Calculated minimum direct gap, effective electron mass and formation energy of crystals that contain sodium

Below are minimum direct gap, effective electron mass and formation energy for 9 crystals that contain sodium, as obtained from calculations with LDA in Quantum ESPRESSO 7.5.

```
crystal	minimum direct gap (eV)	electron mass (mₑ)	formation energy (eV/atom)
NaLaSn2O6 (Pmm2)	2.375	0.2	-2.413
Ba6Na2BiSbO12 (R-3)	2.333	0.7	-2.481
NaICl2 (R-3m)	2.206	0.7	-1.099
NaGe3P3 (Pmc2_1)	1.320	0.4	-0.166
NaTaSO2 (P4/mmm)	1.315	0.3	-2.290
Na3LiS4 (P-3m1)	1.201	0.6	-0.935
NaSbTe2 (R-3m)	0.985	0.1	-0.438
NaBrF (I4/mmm)	0.878	0.6	-1.929
NaBiO3 (R3c)	0.643	0.6	-1.354
```

Effective electron mass and formation energy show no consistent connection in these data.